Density of states near the Fermi level and work function of films with (110) faces

For 9 films with (110) faces, the density of states near the Fermi level and work function were calculated with rVV10 using VASP 6.6.1, and the results are collected below. Each crystal structure had first been relaxed with PBE, and these calculations build on that.

```
crystal	crystal structure	film	DOS within 0.2 eV of the Fermi level (states/eV per atom)	work function (eV)
ZrTiN2(110)	P4/mmm	4.5 Å	0.61	3.1
AlFeCo2(110)	P4/mmm	8.1 Å	0.63	5.0
TaVC2(110)	P4/mmm	10.9 Å	0.56	4.1
AlGeAsSe(110)	P4/mmm	8.2 Å	0.28	4.2
Hf2NiRu(110)	Heusler	6.8 Å	0.84	4.4
MgRh(110)	CsCl type	6.6 Å	0.93	4.6
CoPt(110)	P4/mmm	7.6 Å	1.53	5.3
TiN(110)	rock salt	10.5 Å	0.49	3.5
TiMoSi4(110)	F222	6.1 Å	0.64	4.4
```

The work function ranges from 3.1 eV for ZrTiN2(110) up to 5.3 eV for CoPt(110). As a rule, the work function and the density of states near the Fermi level go up together here, though not in every case. AlGeAsSe(110) and ZrTiN2(110) go against this: AlGeAsSe(110) has a work function of 4.2 eV and ZrTiN2(110) one of 3.1 eV, but the density of states near the Fermi level is 0.28 states/eV per atom for AlGeAsSe(110) and 0.61 states/eV per atom for ZrTiN2(110), so that of AlGeAsSe(110) is lower.